# Formation energy and density calculated for crystals that contain tellurium

We calculated the formation energy and density of 9 crystals that contain tellurium with OFR2 in VASP 6.6.1. The table gives the values. No calculation was needed for the mean atomic mass, which followed from the formula.

| crystal | formation energy (eV/atom) | density (g/cm³) | mean atomic mass (u) |
|---|---|---|---|
| PbTe (NiAs type) | -0.4253 | 8.148 | 167.40 |
| HfTe (NiAs type) | -0.6600 | 11.204 | 153.05 |
| HfTe (WC type) | -0.7588 | 11.119 | 153.05 |
| Lu2GeTe (I-42d) | -0.6069 | 6.611 | 137.54 |
| CdAu2SiTe4 (I-42m) | -0.1088 | 7.175 | 130.60 |
| ZrTe (WC type) | -1.0173 | 7.678 | 109.41 |
| In3AgAs2Te2 (P-4m2) | -0.3025 | 5.828 | 107.17 |
| Mg2Zn2CdTe5 (I-4m2) | -0.6474 | 4.977 | 92.98 |
| BeCu2GeTe4 (I-4) | -0.1795 | 5.962 | 89.89 |

Across the table, the mean atomic mass was generally higher for crystals whose density was higher. ZrTe did not follow this tendency. Its density was higher than that of Lu2GeTe (7.678 g/cm³ against 6.611 g/cm³), yet its mean atomic mass was lower, at 109.41 u against 137.54 u. The lower density of Lu2GeTe came from its larger volume per atom. This was 34.5 Å³, compared with 23.7 Å³ for ZrTe, and it outweighed the heavier atoms of Lu2GeTe. The highest density in the table was found for HfTe (NiAs type) (11.204 g/cm³), the lowest density for Mg2Zn2CdTe5 (4.977 g/cm³).